For 18 crystals that contain chlorine, we collect here the band gap, density and mean nearest-neighbour distance as obtained from AM05 calculations carried out in SIESTA. Unlike the other columns, the mean atomic mass is fixed by the formula and needs no calculation.

```json
[
  {"crystal": "Zn2NCl (P3m1)", "band gap (eV)": 0.219, "density (g/cm³)": 4.653, "mean atomic mass (u)": 45, "mean nearest-neighbour distance (Å)": 2.032},
  {"crystal": "CdSnSbCl (Amm2)", "band gap (eV)": 0.000, "density (g/cm³)": 6.299, "mean atomic mass (u)": 97, "mean nearest-neighbour distance (Å)": 2.936},
  {"crystal": "KNa2Cl3 (Immm)", "band gap (eV)": 5.000, "density (g/cm³)": 2.023, "mean atomic mass (u)": 32, "mean nearest-neighbour distance (Å)": 2.869},
  {"crystal": "BaClF (P4/nmm)", "band gap (eV)": 5.814, "density (g/cm³)": 4.529, "mean atomic mass (u)": 64, "mean nearest-neighbour distance (Å)": 2.840},
  {"crystal": "Rb2SnCl6 (Fm-3m)", "band gap (eV)": 2.299, "density (g/cm³)": 3.047, "mean atomic mass (u)": 56, "mean nearest-neighbour distance (Å)": 2.734},
  {"crystal": "LaClO (P4/nmm)", "band gap (eV)": 4.162, "density (g/cm³)": 5.506, "mean atomic mass (u)": 63, "mean nearest-neighbour distance (Å)": 2.625},
  {"crystal": "Cu2AgTeS3Cl (Cm)", "band gap (eV)": 0.827, "density (g/cm³)": 4.827, "mean atomic mass (u)": 62, "mean nearest-neighbour distance (Å)": 2.335},
  {"crystal": "ZnCl2 (I-42d)", "band gap (eV)": 4.320, "density (g/cm³)": 2.709, "mean atomic mass (u)": 45, "mean nearest-neighbour distance (Å)": 2.306},
  {"crystal": "Tl2GeSnCl6 (Pm)", "band gap (eV)": 2.596, "density (g/cm³)": 4.596, "mean atomic mass (u)": 81, "mean nearest-neighbour distance (Å)": 2.627},
  {"crystal": "LiBiCl6 (R-3)", "band gap (eV)": 0.223, "density (g/cm³)": 3.628, "mean atomic mass (u)": 54, "mean nearest-neighbour distance (Å)": 2.562},
  {"crystal": "CsGeCl3 (cubic perovskite)", "band gap (eV)": 0.816, "density (g/cm³)": 3.510, "mean atomic mass (u)": 62, "mean nearest-neighbour distance (Å)": 2.861},
  {"crystal": "Tl2BiAsCl8 (Immm)", "band gap (eV)": 1.262, "density (g/cm³)": 4.048, "mean atomic mass (u)": 81, "mean nearest-neighbour distance (Å)": 2.653},
  {"crystal": "TlBiCl4 (Cmmm)", "band gap (eV)": 1.587, "density (g/cm³)": 4.292, "mean atomic mass (u)": 93, "mean nearest-neighbour distance (Å)": 2.788},
  {"crystal": "K2PdCl4 (P4/mmm)", "band gap (eV)": 1.525, "density (g/cm³)": 2.700, "mean atomic mass (u)": 47, "mean nearest-neighbour distance (Å)": 2.564},
  {"crystal": "SnCl2 (Pnma)", "band gap (eV)": 3.068, "density (g/cm³)": 4.016, "mean atomic mass (u)": 63, "mean nearest-neighbour distance (Å)": 2.755},
  {"crystal": "Rb2PdCl4 (P4/mmm)", "band gap (eV)": 1.701, "density (g/cm³)": 3.134, "mean atomic mass (u)": 60, "mean nearest-neighbour distance (Å)": 2.600},
  {"crystal": "Cs2PdCl4 (P4/mmm)", "band gap (eV)": 1.782, "density (g/cm³)": 3.414, "mean atomic mass (u)": 73, "mean nearest-neighbour distance (Å)": 2.644},
  {"crystal": "K2FeCuCl6 (P4/mmm)", "band gap (eV)": 0.000, "density (g/cm³)": 2.941, "mean atomic mass (u)": 41, "mean nearest-neighbour distance (Å)": 2.581}
]
```

Within this table, the band gap and the mean nearest-neighbour distance show no clear relation to each other. With band gaps of 0.219 eV and 0.223 eV, Zn2NCl and LiBiCl6 are almost alike in this respect, but their mean nearest-neighbour distances, 2.032 Å and 2.562 Å, are clearly apart. In the sequence K2PdCl4 1.525 eV, Rb2PdCl4 1.701 eV, Cs2PdCl4 1.782 eV, where only one element changes down a group, each step brings an increase in band gap.